For 11 films with (0001) faces, we collect here the band gap, ionisation energy and electron affinity as obtained from LAK calculations carried out in VASP. All calculations start from crystal structures that were first relaxed with PBE.

```
crystal          crystal structure                     film  band gap (eV)  ionisation energy (eV)  electron affinity (eV)
Sn3N4(0001)                 P6_3/m                    6.9 Å          0.578                   6.097                   5.519
Rh2S3(0001)                   R-3c                    5.3 Å          0.174                   5.197                   5.023
Lu2SO2(0001)                     –   12 Å, S at the surface          2.908                   7.723                   4.816
Lu2SeO2(0001)                    –  12 Å, Se at the surface          1.523                   6.288                   4.765
SiO2(0001)                  P3_221                    7.4 Å          4.072                   8.815                   4.744
Ge(0001)                  P6_3/mmc         13.4 Å, H-capped          0.715                   4.540                   3.825
Mg2TiGeO6(0001)                  –   9 Å, Ge at the surface          3.946                   7.634                   3.688
Si3N4(0001)                 P6_3/m                    7.3 Å          2.413                   6.016                   3.603
Lu2O3(0001)                      –   12 Å, O at the surface          4.524                   7.073                   2.549
MgTiO3(0001)                     –   9 Å, Ti at the surface          2.724                   4.638                   1.915
Al2O3(0001)                   R-3c                    8.7 Å          5.442                   7.042                   1.600
```

Of all entries, Al2O3(0001) shows the largest band gap and Rh2S3(0001) the smallest. A larger band gap generally goes along with a smaller electron affinity in this set. Among the departures from this tendency is Lu2SO2(0001). Its band gap of 2.908 eV exceeds the 0.715 eV of Ge(0001), whereas its electron affinity (4.816 eV) is larger than the 3.825 eV found for Ge(0001).